Calculated values of maximum gap near the Fermi level, distance to the site's neighbours and substitution energy for 11 chlorine-doped crystals that contain sulfur are collected in the table. All calculations used PBE and were run in GPAW.

\begin{tabular}{lrrrrr}
\hline
crystal & crystal structure & defect & max. gap near the Fermi level (eV) & mean distance to neighbours (Å) & substitution energy (eV) \\
\hline
ZnBeS2 & P3m1 & Cl-doped, −3\% biaxial strain in the (0001) plane, cell of 36 atoms & 2.487 & 2.405 & 2.4 \\
LiGaS2 & I-42d & Cl-doped, cell of 32 atoms & 2.342 & 2.524 & 1.0 \\
K2S & antifluorite & Cl-doped, cell of 24 atoms & 1.976 & 3.416 & 0.1 \\
ZnS & P6\_3mc & Cl-doped, cell of 48 atoms & 1.697 & 2.584 & 1.6 \\
In2SeS & – & Cl-doped, sheet, cell of 36 atoms & 1.344 & 2.732 & 0.4 \\
Li2CdSnS4 & Pmn2\_1 & Cl-doped, cell of 32 atoms & 1.118 & 2.622 & -0.1 \\
CuBS2 & I-42d & Cl-doped, cell of 32 atoms & 0.949 & 2.172 & 1.4 \\
Cd2HgS3 & Imm2 & Cl-doped, cell of 30 atoms & 0.531 & 2.905 & 0.0 \\
Zn2TeS & R3m & Cl-doped, cell of 28 atoms & 0.390 & 2.785 & 0.8 \\
ZrSeS & Imma & Cl-doped, cell of 24 atoms & 0.319 & 2.737 & -0.9 \\
Ge2SeS3 & – & Cl-doped, sheet, cell of 36 atoms & 0.220 & 2.708 & -1.1 \\
\hline
\end{tabular}

Ordered by substitution energy, the crystals fall roughly into the same order of maximum gap near the Fermi level. One departure from this trend concerns Cl-doped CuBS2 and Cl-doped K2S. Although the substitution energy of Cl-doped CuBS2 is higher (1.4 eV versus 0.1 eV), its maximum gap near the Fermi level is smaller (0.949 eV versus 1.976 eV). A mean substitution energy of 1.6 eV is found for the 3 crystals that contain zinc, compared with 0.1 eV for all others. Each defect is neutral, and its energy counts atoms as exchanged with the pure elements.